## Mean nearest-neighbour distance and maximum atomic spin moment in a set of crystals of space group R-3m

Using VASP 6.6.1 with PBEsol, the mean nearest-neighbour distance and maximum atomic spin moment of 14 crystals of space group R-3m were calculated, and they are listed in the following table. The mean atomic mass is taken from the formula, so it is not an output of the calculations.

```
crystal     mean atomic mass (u)  mean nearest-neighbour distance (Å)  max. spin moment of an atom (μB)
MnCoPt6                    160.5                                 2.64                             3.614
GdLuTe2                    146.9                                 3.00                             6.675
ErTlSe2                    132.4                                 2.93                             2.660
EuPbS2                     105.8                                 2.90                             6.570
Fe3Sn2                      81.0                                 2.57                             2.056
LiGdSe2                     80.5                                 2.82                             6.773
Al2Ru5                      79.9                                 2.56                             1.067
CoCu3Pt4O8                  72.4                                 1.93                             0.164
Co3Sn2S2                    68.3                                 2.28                             0.315
CrFeCo4Ge2                  61.1                                 2.43                             2.827
KGdO2                       57.1                                 2.44                             6.772
V7Fe6                       53.2                                 2.36                             0.874
NbCrN2                      43.2                                 2.09                             2.009
LiCuO2                      25.6                                 2.02                             0.863
```

The mean nearest-neighbour distance of GdLuTe2, 3.00 Å, is the largest value in the table, and that of CoCu3Pt4O8, 1.93 Å, is the smallest. Crystals with a higher mean atomic mass mostly have a larger mean nearest-neighbour distance as well.

CoCu3Pt4O8 and V7Fe6 break the pattern. The mean atomic mass is 72.4 u for CoCu3Pt4O8 and 53.2 u for V7Fe6, yet the mean nearest-neighbour distance of CoCu3Pt4O8, 1.93 Å, is smaller than the 2.36 Å of V7Fe6. Likewise, MnCoPt6 has a higher mean atomic mass than ErTlSe2 (160.5 u and 132.4 u), while its mean nearest-neighbour distance is smaller, with 2.64 Å compared with 2.93 Å.